Crystals that contain rhodium: formation energy, density of states near the Fermi level, maximum atomic spin moment and mean nearest-neighbour distance

This table lists the formation energy, density of states near the Fermi level, maximum atomic spin moment and mean nearest-neighbour distance of 13 crystals that contain rhodium. All values were calculated with PBEsol in VASP.

```
crystal	formation energy (eV/atom)	DOS within 0.2 eV of the Fermi level (states/eV per atom)	max. spin moment of an atom (μB)	mean nearest-neighbour distance (Å)
Fe2Ni2Pt3Rh (Cmmm)	-0.1533	0.8	3.07	2.605
Mn2CoRh (Heusler)	0.0035	0.7	3.06	2.517
Co3PtRh (R3m)	0.0748	1.3	1.76	2.489
Co2Rh2Ru (I4/mmm)	0.0628	1.2	1.65	2.526
AlCoNiRh (I-4m2)	-0.3474	1.0	1.23	2.544
Al3CoRh4 (P3m1)	-0.4632	0.7	1.07	2.507
NiPt2Rh (P3m1)	0.0546	1.7	0.84	2.589
RhMoS2O2 (Cmmm)	-0.8952	0.5	0.77	2.119
CuRh (CsCl type)	0.1815	1.4	0.67	2.539
NiAg2Rh (P4/mmm)	0.3157	1.4	0.56	2.669
NiRh2 (P-3m1)	0.0538	1.6	0.37	2.552
Al3Co2Rh (P4/mmm)	-0.7723	0.4	0.04	2.476
Ni2Rh7 (P-31m)	0.0474	1.7	0.00	2.599
```

- The 3 crystals that contain aluminium have a mean density of states near the Fermi level of 0.7 states/eV per atom. The others have a mean of 1.2 states/eV per atom.
- As a rule, the density of states near the Fermi level is higher where the formation energy is higher. This is a tendency, not a strict law.
- Compare Co3PtRh with Ni2Rh7. Although Co3PtRh has the higher formation energy (0.0748 eV/atom, against 0.0474 eV/atom), its density of states near the Fermi level of 1.3 states/eV per atom is lower than the 1.7 states/eV per atom of Ni2Rh7.